# Calculated density and mean nearest-neighbour distance for crystals of two elements

The table lists density and mean nearest-neighbour distance for 13 crystals of two elements, calculated with PBE in VASP. The mean atomic mass is derived from the composition alone, not from the calculations.

| crystal | mean atomic mass (u) | density (g/cm³) | mean nearest-neighbour distance (Å) |
|---|---|---|---|
| Ir3Ru (Cu3Au type) | 169 | 19.658 | 2.73 |
| TiTa3 (Cmmm) | 148 | 13.601 | 2.85 |
| Pd2As (Cmc2_1) | 96 | 10.007 | 2.54 |
| NiCu (Cmmm) | 61 | 8.888 | 2.46 |
| MnFe3 (P2/m) | 56 | 8.223 | 2.43 |
| HgS (P3_221) | 116 | 6.888 | 2.38 |
| SnO (rock salt) | 67 | 6.672 | 2.56 |
| Ag2O3 (Fdd2) | 53 | 6.636 | 2.00 |
| ZrBe (C2/m) | 50 | 5.109 | 2.49 |
| GeO2 (P4_12_12) | 35 | 3.667 | 1.77 |
| Si7Sn (Amm2) | 39 | 2.957 | 2.39 |
| Sr3Ca5 (I4/mmm) | 58 | 2.059 | 4.04 |
| Ti2O3 (R-3m) | 29 | 2.029 | 1.82 |

The mean nearest-neighbour distance ranges from 1.77 Å for GeO2 to 4.04 Å for Sr3Ca5. As a rule, the entries with higher mean atomic masses also show larger mean nearest-neighbour distances.

The trend breaks for HgS and ZrBe. Although the mean atomic mass of HgS is higher, at 116 u against 50 u, its mean nearest-neighbour distance of 2.38 Å is smaller than the 2.49 Å of ZrBe. Pd2As and Sr3Ca5 also go against the tendency. The mean atomic mass of Pd2As is higher, 96 u compared with 58 u, while the mean nearest-neighbour distance of Pd2As is smaller, 2.54 Å compared with 4.04 Å for Sr3Ca5.